## Electronic permittivity, volume per atom, effective electron mass and minimum optical phonon frequency in a set of crystals of two elements

We calculated the electronic permittivity, volume per atom, effective electron mass and minimum optical phonon frequency of 6 crystals of two elements with LDA, using the unnamed plane-wave code. The table shows the results.

| crystal | structure | electronic relative permittivity | volume per atom (Å³) | electron mass (mₑ) | min. optical phonon at Γ (cm⁻¹) |
|---|---|---|---|---|---|
| BN | wurtzite | 4.6 | 5.755 | 0.407 | 476 |
| CaF2 | fluorite | 2.4 | 12.589 | 0.551 | 278 |
| ZrO2 | I4_1/amd | 4.5 | 13.899 | 0.591 | 121 |
| Ge3N4 | P31c | 5.0 | 12.172 | 0.276 | 113 |
| SnS2 | I-42d | 7.0 | 25.155 | 0.213 | 59 |
| WSe2 | P6_3/mmc | 12.9 | 19.541 | 0.432 | 25 |

Among these crystals, the electronic permittivity is highest for WSe2 (12.9) and lowest for CaF2 (2.4). As a tendency, the electronic permittivity decreases as the minimum optical phonon frequency increases, so crystals with a higher minimum optical phonon frequency mostly show a lower electronic permittivity. Compared with CaF2, BN has a higher minimum optical phonon frequency (476 cm⁻¹ against 278 cm⁻¹) but a higher electronic permittivity (4.6 against 2.4), which runs against the trend.